### Results for crystals that contain cadmium: volume per atom, effective electron mass and minimum direct gap

This table gives the volume per atom, effective electron mass and minimum direct gap of 11 crystals that contain cadmium. All values were calculated with HSE06 using the unnamed code.

```
crystal	volume per atom (Å³)	electron mass (mₑ)	minimum direct gap (eV)
Cd2Ge2AsP3 (C2)	23.164	0.09	1.35
GaInCdTe4 (I-4)	34.281	0.14	1.80
NaCdAgSiS4 (I-4)	23.331	0.26	2.93
MgCdSe2 (P-4m2)	27.640	0.17	2.43
CdAgAuSiS4 (I-4)	22.231	0.20	1.73
Zn3Cd2SeS4 (I-4m2)	22.639	0.17	2.28
CdSiP2 (I-42d)	21.244	0.33	2.01
LiCdAgSiS4 (I-4)	21.475	0.27	3.12
ZnGa2CdCu2S6 (P1)	20.146	0.19	1.64
Ba4CdO5 (I4/m)	19.405	0.40	3.48
Cd2SeO (P-4m2)	21.438	0.10	0.87
```

Looking at the minimum direct gaps and effective electron masses together, a larger minimum direct gap is mostly accompanied by a larger effective electron mass. The tendency does not hold for MgCdSe2 and CdAgAuSiS4. The minimum direct gap of MgCdSe2 is larger (2.43 eV, against 1.73 eV for CdAgAuSiS4). Its effective electron mass is smaller (0.17 mₑ, against 0.20 mₑ). Likewise, GaInCdTe4 does not follow the trend when compared with ZnGa2CdCu2S6. With a minimum direct gap of 1.80 eV, GaInCdTe4 exceeds the 1.64 eV of ZnGa2CdCu2S6, while its effective electron mass (0.14 mₑ) is smaller than the 0.19 mₑ found for ZnGa2CdCu2S6.